The table below lists the outward shift of the neighbours, defect formation energy and maximum shift of a host atom of 8 point defects in crystals that contain sulfur, which I calculated with PET-MAD-S 1.6 in UPET.

```
crystal     crystal structure                                                     defect  mean outward shift of neighbours (Å)  defect formation energy (eV)  max. shift of a host atom (Å)
Ga2TeS2                I4_1md                               Te vacancy, cell of 39 atoms                                -0.409                         2.480                           0.48
Zn2CdHgS4                P3m1                        Zn-on-Cd antisite, cell of 32 atoms                                -0.153                        -0.442                           0.22
MgZr2PbS6                Pmm2                               Zr vacancy, cell of 29 atoms                                 0.000                         5.070                           1.92
GaTlSeS                     –                  S-on-Se antisite, sheet, cell of 36 atoms                                 0.004                        -0.119                           0.02
TaMoS4                      –                        Ta vacancy, sheet, cell of 35 atoms                                 0.046                         7.090                           0.15
Cd3Se2S                 P-3m1                         Se-on-S antisite, cell of 24 atoms                                 0.049                         0.177                           0.05
Sn2Pb3SeS4                 Cm                 Pb vacancy (site 2 of 3), cell of 29 atoms                                 0.172                         1.134                           0.24
Ge2TeS                     Cm  S-on-Ge antisite (next to 2 S and 1 Te), cell of 36 atoms                                 0.435                         0.648                           0.82
```

The outward shift of the neighbours and the maximum shift of a host atom do not appear to be related in any clear way here. In this set, the outward shift of the neighbours is largest for the S-on-Ge antisite in Ge2TeS and smallest for the Te vacancy in Ga2TeS2. Defect energies refer to neutral defects, with atoms exchanged with the pure elements.